We calculated the maximum zone-centre phonon frequency without LO shift, volume per atom and minimum direct gap of 11 crystals that contain lead with r2SCAN, using the unnamed plane-wave code, and collected the results in this table.

| crystal | structure | max. phonon at Γ, no LO shift (cm⁻¹) | volume per atom (Å³) | minimum direct gap (eV) |
|---|---|---|---|---|
| CaTi2PbO6 | I-42m | 810 | 11.706 | 2.2 |
| Sr2ZrPbO6 | Fm-3m | 809 | 14.636 | 3.3 |
| ScPb2SbO6 | Amm2 | 727 | 13.548 | 1.7 |
| Zr3PbO4F6 | Fm-3m | 664 | 11.711 | 3.9 |
| CdPbO3 | R-3 | 547 | 14.000 | 0.3 |
| PbF3 | Fm-3m | 506 | 22.750 | 3.0 |
| SnPb3O4 | I4mm | 503 | 20.314 | 2.3 |
| BaPb3O4 | I4mm | 466 | 21.384 | 2.6 |
| Si5Ge6Pb | C2 | 408 | 22.685 | 0.8 |
| HgPbSeS | Pmm2 | 211 | 32.477 | 1.2 |
| K2PbAs2 | Ibam | 195 | 35.536 | 0.8 |

CaTi2PbO6 comes out on top for maximum zone-centre phonon frequency without LO shift with 810 cm⁻¹, while K2PbAs2 sits at the bottom with 195 cm⁻¹. The maximum zone-centre phonon frequency without LO shift and the volume per atom mostly move in opposite directions, so a higher maximum zone-centre phonon frequency without LO shift usually means a smaller volume per atom. Sr2ZrPbO6 doesn't follow this tendency: its maximum zone-centre phonon frequency without LO shift is higher than that of Zr3PbO4F6 (809 cm⁻¹ against 664 cm⁻¹), yet its volume per atom is larger (14.636 Å³ against 11.711 Å³). The same happens with PbF3 and BaPb3O4: PbF3 has the higher maximum zone-centre phonon frequency without LO shift, 506 cm⁻¹ versus 466 cm⁻¹, while its volume per atom is larger, 22.750 Å³ versus 21.384 Å³. The mean maximum zone-centre phonon frequency without LO shift is 647 cm⁻¹ across the 7 crystals that contain oxygen, compared with 330 cm⁻¹ across the others.